Films that contain scandium and their density of states near the Fermi level and work function

The numbers below are calculated, not measured. They give density of states near the Fermi level and work function for 11 films that contain scandium, from LDA runs in VASP 6.6.1. The structures were relaxed first, with PBE. These calculations used them as they were.

\begin{tabular}{lrrrr}
\hline
crystal & crystal structure & film & DOS within 0.2 eV of the Fermi level (states/eV per atom) & work function (eV) \\
\hline
Sc2BC2(110) & I4/mmm & 4.7 Å & 0.5 & 3.397 \\
Sc3Se2S(110) & – & 12 Å, S at the surface & 0.6 & 3.235 \\
ScSe(110) & – & 12 Å, Se at the surface & 0.6 & 3.451 \\
Sc3TeSe2(110) & – & 12 Å, Te at the surface & 0.6 & 3.815 \\
ScGe(010) & Cmcm & 10.1 Å & 0.6 & 3.122 \\
Sc3PSe2(110) & – & 12 Å, P at the surface & 0.6 & 4.005 \\
Mg2ScAu(0001) & – & 8 Å, Sc at the surface & 0.7 & 2.683 \\
ScTaFeCo(110) & P4mm & 8.7 Å & 0.8 & 4.345 \\
ScGa(110) & CsCl type & 9.5 Å & 0.8 & 3.967 \\
LiSc2Ga2(100) & P4/mbm & 13.7 Å & 1.0 & 3.697 \\
SrSc2HfGe2(100) & I4mm & 8.5 Å & 1.1 & 2.820 \\
\hline
\end{tabular}

Density of states near the Fermi level and work function don't seem related here. Neither one tells you much about the other. For work function, ScTaFeCo(110) is at the top with 4.345 eV. Mg2ScAu(0001) is at the bottom with 2.683 eV.